Calculated defect formation energy and maximum shift of a host atom for point defects in crystals that contain strontium

Using MACE 0.3.16 and MACE-MPA-0, the defect formation energy and maximum shift of a host atom were calculated for 12 point defects in crystals that contain strontium. The results are tabulated below.

```
crystal         crystal structure                                                               defect  defect formation energy (eV)  max. shift of a host atom (Å)
Sr2LaRuO6                     R-3                                         Sr vacancy, cell of 29 atoms                          5.77                           0.24
Sr2TiNbO6                  P4/mmm                                     C interstitial, cell of 31 atoms                          4.31                           0.94
SrRuTeO6                     P312                                          O vacancy, cell of 26 atoms                          2.92                           0.20
SrNi2As2                   I4/mmm  As vacancy, +3% biaxial strain in the (001) plane, cell of 24 atoms                          1.38                           0.57
Sr3TaAl3Si2O14               P321                                     O interstitial, cell of 47 atoms                          1.18                           1.05
Sr2Au2AsP                   P-6m2                                    Li interstitial, cell of 25 atoms                          1.02                           0.41
Sr5Al9                       R-3m                           Al vacancy (3-fold site), cell of 27 atoms                          0.66                           0.21
Sr2GaIn2Pb                   P3m1                                    Ga interstitial, cell of 25 atoms                          0.54                           0.68
SrLi4                    P6_3/mmc                         Li vacancy (next to 12 Li), cell of 29 atoms                          0.33                           0.31
SrMg2N2                      P4mm                                     N interstitial, cell of 31 atoms                          0.08                           0.79
Sr                            bcc                                     H interstitial, cell of 33 atoms                         -0.70                           0.21
SrPt2                 cubic Laves                                     O interstitial, cell of 25 atoms                         -0.84                           0.31
```

The maximum shifts of a host atom range from 0.20 Å for the O vacancy in SrRuTeO6 to 1.05 Å for the O interstitial in Sr3TaAl3Si2O14. In this set of crystals, the maximum shift of a host atom shows no clear dependence on the defect formation energy.

Each defect is neutral, and its energy is stated for atoms exchanged with the pure elements.